For 10 point defects in crystals that contain oxygen, the change in volume per atom, maximum atomic spin moment and distance to the site's neighbours were calculated with LDA in SIESTA. The results are listed in the table below.

```
crystal    crystal structure                      defect  change in volume (%)  max. spin moment of an atom (μB)  mean distance to neighbours (Å)
SrBi2O4                 C2/m  Cd-doped, cell of 28 atoms                  -2.0                              0.37                             2.22
BaFe2PbO6             P4/mmm                     16.7% F                   3.2                              2.74                             2.15
TiNbSbO6                 P-1                     4.17% N                   0.9                              0.67                             2.04
Mg3Zn4O7                  Cm                     7.14% N                   0.5                              0.57                             1.97
Ta2O5                   C2/c                        5% N                   0.7                              0.63                             1.94
ZnO                 wurtzite                     5.56% N                   0.0                              0.36                             1.91
Li2CuO2                 Immm  Fe-doped, cell of 25 atoms                   0.0                              2.35                             1.84
WMoO6                   P4mm                     8.33% N                   0.9                              0.49                             1.81
SiO2                  rutile                     12.5% N                   1.8                              0.68                             1.79
SiGeN2O                 P2_1                       25% B                  -3.4                              0.29                             1.54
```

No crystal in the table exceeds the maximum atomic spin moment of BaFe2PbO6 with 16.7% F, which is 2.74 μB, and none falls below that of SiGeN2O with 25% B, which is 0.29 μB. Crystals with a larger maximum atomic spin moment tend to have a larger change in volume per atom. Compare Fe-doped Li2CuO2 (maximum atomic spin moment 2.35 μB, change in volume per atom 0.0 %) with WMoO6 with 8.33% N (maximum atomic spin moment 0.49 μB, change in volume per atom 0.9 %). The maximum atomic spin moment is larger for Fe-doped Li2CuO2, but the change in volume per atom is smaller, contrary to the tendency.